## Exercise: comparing formation energy, mean nearest-neighbour distance and net spin moment per atom across crystals that contain copper

We start from a table of 8 crystals that contain copper. For each one it gives the formation energy, mean nearest-neighbour distance and net spin moment per atom, as calculated with PBEsol in VASP.

| crystal | formation energy (eV/atom) | mean nearest-neighbour distance (Å) | net moment per atom (μB) |
|---|---|---|---|
| Mn3Cu2PtSb3 (P3m1) | 0.0048 | 2.596 | 1.4 |
| Cu4SiSnO8 (I-4) | -1.0912 | 1.828 | 0.2 |
| CoCu4Ru (P4/mmm) | 0.8480 | 2.400 | 0.5 |
| Ta2CuO6 (Cmmm) | -2.3213 | 1.953 | 0.1 |
| CoCu3Pd4O8 (R-3m) | -0.6170 | 1.921 | 0.1 |
| Mn2NiCuSb2 (R3m) | -0.0136 | 2.529 | 1.4 |
| Cr2CuTe2S2 (Cm) | -0.3690 | 2.354 | 0.7 |
| Ni2CuPt12 (I4/m) | -0.0437 | 2.680 | 0.1 |

Of the crystals in the table, Ni2CuPt12 has the largest mean nearest-neighbour distance, 2.680 Å, and Cu4SiSnO8 the smallest, 1.828 Å. Crystals with a larger mean nearest-neighbour distance mostly have a higher formation energy as well. A case that runs against it is Ni2CuPt12, whose mean nearest-neighbour distance of 2.680 Å exceeds the 2.400 Å of CoCu4Ru, while its formation energy of -0.0437 eV/atom is lower than the value for CoCu4Ru, 0.8480 eV/atom. The mean nearest-neighbour distance is 1.953 Å for Ta2CuO6 and 1.921 Å for CoCu3Pd4O8, nearly the same. The formation energy, however, is -2.3213 eV/atom for the first and -0.6170 eV/atom for the second.